r2SCAN calculations in GPAW give the substitution energy and density of states near the Fermi level shown below for 14 point defects in crystals that contain palladium.

```
crystal	crystal structure	defect	substitution energy (eV)	DOS within 0.4 eV of the Fermi level (states/eV per atom)
PdIrGe	P4/nmm	Ga-doped, cell of 24 atoms	0.2	0.62
PdSe2	Pa-3	Cu-doped, cell of 24 atoms	0.4	0.54
PdTe	NiAs type	Se-doped, cell of 32 atoms	0.2	0.52
SrPd2Ge2	I4/mmm	Si-doped, cell of 25 atoms	-0.1	0.51
CaPd2Ge2	I4/mmm	Hf-doped, cell of 25 atoms	1.5	0.49
HfPd2	I4/mmm	Au-doped, cell of 27 atoms	0.0	0.46
Ni4Pd3SiGe4	I4mm	In-doped, cell of 24 atoms	1.3	0.45
SrPd2As2	I4/mmm	Sn-doped, cell of 25 atoms	0.2	0.42
PdSbS	P2_13	Pb-doped, cell of 24 atoms	0.0	0.38
PdSi	P2_13	Ge-doped, cell of 32 atoms	0.0	0.35
PdPtTe2Se2	Pm	I-doped, cell of 24 atoms	0.4	0.34
FePdSi4	R-3m	Ag-doped, cell of 24 atoms	2.1	0.31
PdPtGe	P-62m	Ga-doped, cell of 27 atoms	-0.4	0.26
PdAs2	Pa-3	P-doped, cell of 24 atoms	0.0	0.20
```

The density of states near the Fermi level spans from 0.20 states/eV per atom for P-doped PdAs2 to 0.62 states/eV per atom for Ga-doped PdIrGe. The density of states near the Fermi level and the substitution energy show no clear relation in this table. The energies given are for neutral defects and for exchange of atoms with the pure elements.